## Data set on crystals with the rock-salt structure that contain hydrogen: transverse speed of sound, lattice parameter a and elastic constant C12

The table below lists the transverse speed of sound, lattice parameter a and elastic constant C12 of 6 crystals with the rock-salt structure that contain hydrogen, as calculated with PET-OMAD-S in UPET.

| crystal | transverse speed of sound (km/s) | a (Å) | C12 (GPa) |
|---|---|---|---|
| LiH | 6.7 | 3.967 | 12.49 |
| NiH | 3.6 | 3.670 | 183.93 |
| NaH | 3.6 | 4.796 | 10.75 |
| KH | 2.7 | 5.607 | 5.63 |
| RbH | 1.8 | 5.933 | 7.51 |
| CsH | 1.3 | 6.253 | 1.84 |

The elastic constants C12 range from 1.84 GPa for CsH to 183.93 GPa for NiH. The lattice parameters a roughly run against the elastic constants C12, with the smaller lattice parameters a found mostly among the crystals of higher elastic constant C12.

Compare RbH and KH: the elastic constant C12 is higher for RbH (7.51 GPa against 5.63 GPa), whereas the lattice parameter a of RbH is larger (5.933 Å against 5.607 Å). This does not follow the tendency. No steady trend of the elastic constant C12 is observed on going down the group in LiH 12.49 GPa, NaH 10.75 GPa, KH 5.63 GPa, RbH 7.51 GPa, CsH 1.84 GPa.